Computed minimum direct gaps of selected crystals that contain selenium

The following table summarises minimum direct gaps for 9 crystals that contain selenium. The values were computed in VASP 6.6.1 at the rVV10 level. Prior to these calculations, the structures had been relaxed with PBE. Mean atomic masses were determined from the formulae and are not outputs of the calculations.

\begin{tabular}{lrrr}
\hline
crystal & structure & minimum direct gap (eV) & mean atomic mass (u) \\
\hline
Sr2Zr2Se5O & Amm2 & 0.380 & 76.9 \\
NaLi2TiCuSe4 & P-42m & 1.812 & 51.6 \\
LaCuSeO & P4/nmm & 1.461 & 74.4 \\
NaLi2HfCuSe4 & P-42m & 2.208 & 66.1 \\
Ge3PbSe2S2 & Imm2 & 0.491 & 80.9 \\
PbSe & rock salt & 0.316 & 143.1 \\
NaLi2ZrCuSe4 & P-42m & 2.267 & 56.4 \\
Sc2GeTe3Se & Imm2 & 0.371 & 89.2 \\
GaHgSe2 & I-42m & 0.576 & 107.1 \\
\hline
\end{tabular}

- Crystals with a larger minimum direct gap tend to have a lower mean atomic mass, though not without exceptions.
- An exception is seen for GaHgSe2 and Sr2Zr2Se5O: GaHgSe2 has the larger minimum direct gap of the two (0.576 eV against 0.380 eV), yet its mean atomic mass is higher (107.1 u against 76.9 u).
- The series NaLi2TiCuSe4 1.812 eV, NaLi2ZrCuSe4 2.267 eV, NaLi2HfCuSe4 2.208 eV, in which one element is exchanged down its group, shows the minimum direct gap rising at some steps and falling at others.
- Averaged over the 4 crystals that contain copper, the minimum direct gap is 1.937 eV. For the remaining crystals the average is 0.427 eV.